The data set covers 7 crystals that contain vanadium. For each of them the table gives the volume per atom and net spin moment per atom, calculated with PBE+D3(BJ) in GPAW 26.7.0.

```json
[
  {"crystal": "Zr2VTe3Se3", "structure": "P3m1", "volume per atom (Å³)": 24.525, "net moment per atom (μB)": 0.13},
  {"crystal": "Hf2VSe6", "structure": "C2/m", "volume per atom (Å³)": 22.508, "net moment per atom (μB)": 0.13},
  {"crystal": "V2Sn3Se8S2", "structure": "P3m1", "volume per atom (Å³)": 22.458, "net moment per atom (μB)": 0.15},
  {"crystal": "VPbSe3S", "structure": "P3m1", "volume per atom (Å³)": 22.109, "net moment per atom (μB)": 0.19},
  {"crystal": "VSnSe2S2", "structure": "P-3m1", "volume per atom (Å³)": 20.904, "net moment per atom (μB)": 0.19},
  {"crystal": "VBiTe4", "structure": "Pmn2_1", "volume per atom (Å³)": 28.562, "net moment per atom (μB)": 0.17},
  {"crystal": "VPtSe2S2", "structure": "P2/m", "volume per atom (Å³)": 18.826, "net moment per atom (μB)": 0.20}
]
```

The volume per atom is largest for VBiTe4, at 28.562 Å³, and smallest for VPtSe2S2, at 18.826 Å³. Most crystals with a larger net spin moment per atom come out with a smaller volume per atom. Against this tendency, the volume per atom of VBiTe4 (28.562 Å³) is larger than that of Hf2VSe6 (22.508 Å³), although VBiTe4 has a larger net spin moment per atom (0.17 μB against 0.13 μB). Of the crystals in the table, 4 contain sulfur. Their mean volume per atom is 21.074 Å³, while the others average 25.198 Å³.